Calculated density and mean nearest-neighbour distance are tabulated for 18 crystals that contain titanium. Calculations were done with PET-OMat-S in UPET. No calculation was needed for the mean atomic mass, which follows directly from the formula. These calculations do not establish that every crystal listed can be made. Some of them exist only on paper.

```
crystal    structure  mean atomic mass (u)  density (g/cm³)  mean nearest-neighbour distance (Å)
Ti2SiO6           C2                    24             2.25                               1.7175
TiO2        P4_2/nmc                    27             4.35                               1.8964
ZrTi3O8           Pm                    30             2.78                               1.8731
Ti3SnO8         C2/m                    33             4.83                               1.9761
HfTi2VO8        P422                    38             6.20                               1.9274
Ti3SnC4        P-43m                    39             4.57                               2.0766
Zr2TiC3        P-3m1                    44             6.08                               2.2828
TiSiGe          F222                    50             5.42                               2.5964
TiTaNbSi6         P2                    54             6.21                               2.5710
HfTiCd2O6         R3                    55             7.37                               2.0339
Ti2MnRh       P4/mmm                    63             7.52                               2.6036
Ti2Co3Mo3       Amm2                    70             8.34                               2.5366
TiMoGe         P-62m                    72             7.53                               2.6082
Hf4TiB5         Immm                    82             9.93                               2.3670
TiWAs2          Imm2                    95             9.52                               2.5670
CaTiBePb2     P4/nmm                   102             7.15                               2.7969
TiTaW2        P4/mmm                   149            14.92                               2.7832
TiAu4           I4/m                   167            16.07                               2.8389
```

The mean nearest-neighbour distance ranges from 1.7175 Å for Ti2SiO6 to 2.8389 Å for TiAu4. Where the mean nearest-neighbour distance is larger, the mean atomic mass is usually higher as well. Compare TiSiGe (mean nearest-neighbour distance 2.5964 Å, mean atomic mass 50 u) with Hf4TiB5 (mean nearest-neighbour distance 2.3670 Å, mean atomic mass 82 u). TiSiGe has the larger mean nearest-neighbour distance, yet the lower mean atomic mass. For CaTiBePb2 and TiAu4, the mean nearest-neighbour distance is nearly identical (2.7969 Å, 2.8389 Å), while the mean atomic mass is clearly different (102 u, 167 u).